For 9 crystals of space group P4mm that contain selenium, the table gives the band gap and lattice parameter a calculated with PBEsol in the unnamed plane-wave code.

| crystal | band gap (eV) | a (Å) |
|---|---|---|
| Na2Au2TeSe | 0.000 | 4.3407 |
| Pb4TeSe2S | 0.325 | 4.3426 |
| Sr2Au2SeSF2 | 0.286 | 4.0784 |
| Sr2Cu2SeSF2 | 1.462 | 3.9532 |
| Sr2Li2SeSF2 | 3.252 | 4.0086 |
| Mg2ZnHgSe4 | 0.000 | 3.7833 |
| Th2P2SeS | 0.000 | 3.9619 |
| LaAg2BiSe2O2 | 0.456 | 4.0373 |
| LaInAg2Se2O2 | 0.000 | 4.0099 |

Lattice parameter a shows no clear dependence on band gap here. Lattice parameter a ranges from 3.7833 Å for Mg2ZnHgSe4 to 4.3426 Å for Pb4TeSe2S.